Listed here are 13 point defects in crystals that contain molybdenum together with their substitution energy, change in volume per atom and distance to the site's neighbours, each obtained from a MACE-MPA-0+D3(BJ) calculation in MACE.

```
crystal	crystal structure	defect	substitution energy (eV)	change in volume (%)	mean distance to neighbours (Å)
W3MoSe5S3	P3m1	Sb-doped, cell of 36 atoms	1.691	0.21	2.7558
WMo3S8	Pmm2	Ta-doped, cell of 24 atoms	-0.407	0.17	2.4365
W3MoSe8	P-6m2	Te-doped, cell of 36 atoms	0.809	0.99	2.7030
Mo2SeS3	P-3m1	Sb-doped, cell of 36 atoms	1.471	0.53	2.7320
MoTeS	P-3m1	N-doped, −0.8% biaxial strain in the (0001) plane, cell of 24 atoms	2.112	-0.90	1.9951
W3MoTe4Se4	P3m1	Br-doped, cell of 36 atoms	0.623	0.61	2.6637
WMoS4	R3m	Sb-doped, cell of 24 atoms	2.093	3.29	2.7344
Mo2TeSe3	P-6m2	Cl-doped, cell of 36 atoms	-0.634	-0.82	2.5179
WMoSe2S2	P-3m1	Fe-doped, cell of 36 atoms	1.560	-0.40	2.3640
WMo2S6	Cm	V-doped, cell of 27 atoms	0.052	-0.67	2.3533
W3MoTe2Se6	Pmm2	I-doped, cell of 24 atoms	0.136	0.84	2.7617
WMoTe2S2	P3m1	As-doped, cell of 24 atoms	-0.235	-1.51	2.5816
MoSeS	Cm	As-doped, cell of 24 atoms	1.741	0.48	2.5407
```

Among these crystals, I-doped W3MoTe2Se6 has the largest distance to the site's neighbours, at 2.7617 Å, and N-doped MoTeS the smallest, at 1.9951 Å. Crystals with a larger distance to the site's neighbours mostly also have a larger change in volume per atom.

As-doped WMoTe2S2 goes against this trend. Its distance to the site's neighbours is larger than that of Fe-doped WMoSe2S2, 2.5816 Å against 2.3640 Å. Yet its change in volume per atom is smaller, −1.51 % against −0.40 %. A similar distance to the site's neighbours does not mean a similar change in volume per atom here: Sb-doped WMoS4 and I-doped W3MoTe2Se6 have distances to the site's neighbours of 2.7344 Å and 2.7617 Å, but changes in volume per atom of 3.29 % and 0.84 %.